We consider 16 crystals of space group Imm2. For each of them, formation energy, shear modulus and volume per atom were calculated with PBE, using VASP 6.6.1.

```
crystal	formation energy (eV/atom)	shear modulus (GPa)	volume per atom (Å³)
Cd4HgTe5	-0.3968	13.17	36.38
Al2Ga2InSb5	-0.1470	26.89	31.30
Zn4HgTe5	-0.3958	20.12	30.84
In3AsP2	-0.2325	29.00	27.45
Zn3Cd2TeSe4	-0.6071	19.89	27.13
Al3SbAs2	-0.3606	35.42	25.62
Ga5Sb2As2P	-0.2557	36.03	25.47
Zn5Te2SeS2	-0.6069	26.31	24.37
Ga3SbP2	-0.2910	41.85	23.57
Al2GaAsP2	-0.5172	45.43	21.73
TiMoP2	-0.9305	104.54	14.80
MgZnCdO3	-1.6777	32.51	13.72
Al3PN2	-0.9517	82.25	13.33
LaYAl2O6	-3.3019	103.22	10.81
ScAlGaN3	-0.9652	121.36	10.00
Al2B3PN4	-0.7541	172.31	8.90
```

A tendency appears when we sort by the volume per atom. As the volume per atom becomes larger, the shear modulus mostly becomes lower. An exception to the trend: Al2Ga2InSb5 has a larger volume per atom than Zn3Cd2TeSe4 (31.30 Å³ against 27.13 Å³), but a higher shear modulus (26.89 GPa against 19.89 GPa).